# Crystals that contain tin: density and minimum direct gap

In the unnamed code, with r2SCAN+D3(BJ), the density and minimum direct gap were calculated for 10 crystals that contain tin, and the table reports the results.

| crystal | structure | density (g/cm³) | minimum direct gap (eV) |
|---|---|---|---|
| MgSnO2 | Pm | 4.285 | 2.60 |
| MgSn5O6 | Pmm2 | 5.752 | 1.83 |
| Zn2GeSnN4 | Pc | 6.407 | 1.33 |
| SnO | Cmce | 6.283 | 2.09 |
| SnH9C3Cl | P2_1/m | 2.045 | 5.20 |
| MgSnO3 | R-3 | 5.679 | 3.79 |
| ZrSn2Se2S4 | C2/m | 4.663 | 0.79 |
| MgZnSn2O4 | P4/nmm | 5.628 | 1.79 |
| TiSnS4 | P-6m2 | 3.884 | 0.68 |
| TiSn2SeS5 | P3m1 | 4.340 | 0.42 |

At 6.407 g/cm³, the density of Zn2GeSnN4 is the highest in the set. That of SnH9C3Cl, 2.045 g/cm³, is the lowest. Between the density and the minimum direct gap, no clear relation can be seen in these results. Of the entries, 5 contain oxygen, and their mean density is 5.525 g/cm³, compared with 4.268 g/cm³ for the remaining crystals.